### Computed minimum direct gap, birefringence, electronic permittivity and Young's modulus for crystals that contain oxygen

This table covers 8 crystals that contain oxygen. Its columns give the minimum direct gap, birefringence, electronic permittivity and Young's modulus, computed with PBEsol using the unnamed code.

```
crystal           structure  minimum direct gap (eV)  birefringence, extraordinary less ordinary index  electronic relative permittivity  Young's modulus (GPa)
Ba2TiSiO6             Fm-3m                    2.365                                            0.0000                             5.597                  307.6
Sr2ScNbO6             Fm-3m                    2.772                                            0.0000                             4.960                  243.2
BaZrO3     cubic perovskite                    3.357                                            0.0000                             4.934                  245.0
SiO2               P4_12_12                    5.571                                           -0.0040                             2.271                   59.7
HfGe2SnO8               I-4                    2.390                                           -0.0511                             4.925                  201.7
Al3GaO6                 R-3                    4.848                                           -0.0831                             3.401                  294.1
MgHfO3                  R-3                    5.026                                           -0.1507                             4.016                  198.9
CaTi2PbO6              P4mm                    2.797                                           -0.1649                             6.307                  126.8
```

The electronic permittivity and the minimum direct gap tend to go opposite ways. A higher electronic permittivity usually comes with a smaller minimum direct gap. There can be exceptions. CaTi2PbO6 and HfGe2SnO8 break the pattern. The electronic permittivity of CaTi2PbO6 is higher: 6.307 against 4.925. But its minimum direct gap is larger: 2.797 eV against 2.390 eV. In the table, SiO2 has the largest minimum direct gap. That value is 5.571 eV. At the other end sits Ba2TiSiO6, with 2.365 eV. We should keep in mind that not all of these crystals may be makeable. Calculations of this kind cannot show that. Some exist only on paper.